Calculated volume per atom and formation energy of crystals of four elements

The data cover 18 crystals of four elements. Their volume per atom and formation energy were computed in SIESTA at the optB88-vdW level. No calculation was needed for the mean atomic mass. The formula determines it.

```
crystal,mean atomic mass (u),volume per atom (Å³),formation energy (eV/atom)
ZrHfTi2O8 (P-1),41.1,11.7,-3.61
LaScNb2O8 (Cm),41.5,13.5,-3.46
Ba2HfPbO6 (I4/m),75.6,15.6,-2.87
Sr2LaRuO6 (R-3),51.1,15.0,-2.76
Sc2NiSnO6 (P-6m2),36.3,12.2,-2.50
MgZnCo2F10 (C2),28.4,12.3,-2.43
Na4WMoO8 (F-43m),35.7,13.7,-2.42
VAl2SbO8 (P3m1),29.6,23.2,-2.23
Zr2HfMoN4 (Cm),64.1,11.9,-1.56
La2MgP2Te (P-6m2),81.9,34.5,-1.10
ScBiTeSe2 (R3m),107.9,28.5,-1.05
La2BeP2Te (P-6m2),79.4,32.1,-1.01
NaLi2Bi3S6 (C2/m),71.3,22.9,-0.98
Mg2GeSnN4 (Pc),37.0,13.4,-0.72
Ga2In4TeSe5 (Cm),93.4,30.6,-0.52
Ni3Pt2MoSi6 (P4mm),69.2,13.6,-0.33
CoNiPd2Si4 (P4mm),55.4,13.3,-0.32
GaInAsP (Pmn2_1),72.6,25.5,-0.29
```

As a rule, a larger volume per atom comes with a higher mean atomic mass. The trend is clear but not strict. Against the trend, the mean atomic mass of VAl2SbO8 is lower than that of Zr2HfMoN4, at 29.6 u against 64.1 u. This holds although the volume per atom of VAl2SbO8 is larger, at 23.2 Å³ against 11.9 Å³. La2MgP2Te has the largest volume per atom, with 34.5 Å³. ZrHfTi2O8 has the smallest, with 11.7 Å³. The mean volume per atom is 31.4 Å³ for the 4 crystals that contain tellurium. It is 15.6 Å³ for the remaining crystals. Mg2GeSnN4 and Ni3Pt2MoSi6 have nearly the same volume per atom, at 13.4 Å³ and 13.6 Å³. Their values of the mean atomic mass differ clearly, at 37.0 u and 69.2 u. Whether all of these crystals can be produced is not settled by these calculations. Some are known only as computed structures.